**Crystals of space group P4/m that contain carbon and their calculated density of states near the Fermi level, lattice parameter c and volume per atom**

For 10 crystals of space group P4/m that contain carbon we calculated the density of states near the Fermi level, lattice parameter c and volume per atom with PBEsol in VASP, and the table collects the results. The mean atomic mass is not a calculated result. It follows directly from the formula.

```
crystal   DOS within 0.2 eV of the Fermi level (states/eV per atom)  c (Å)  mean atomic mass (u)  volume per atom (Å³)
CaTiB4C4                                                        0.1  3.249                  17.9                   9.1
CaHfB4C4                                                        0.1  3.309                  31.0                   9.3
CaZrB4C4                                                        0.1  3.345                  22.3                   9.4
SrTiB4C4                                                        0.1  3.418                  22.7                   9.7
CaMnB4C4                                                        0.1  3.445                  18.6                   9.7
SrHfB4C4                                                        0.1  3.449                  35.7                   9.8
SrZrB4C4                                                        0.1  3.489                  27.0                  10.0
SrScB4C4                                                        0.1  3.581                  22.4                  10.2
LaScB4C4                                                        0.2  3.595                  27.5                  10.3
LaYB4C4                                                         0.2  3.713                  31.9                  10.7
```

The lattice parameter c spans from 3.249 Å for CaTiB4C4 up to 3.713 Å for LaYB4C4. The lattice parameter c and the volume per atom mostly go up together here. Where the lattice parameter c is larger, the volume per atom is usually larger too. The 4 crystals that contain calcium have a mean lattice parameter c of 3.337 Å. For the rest, the mean is 3.541 Å. Here is a series that isn't monotonic: CaTiB4C4 3.249 Å, CaZrB4C4 3.345 Å, CaHfB4C4 3.309 Å. One element moves down its group, and the lattice parameter c changes direction along the way.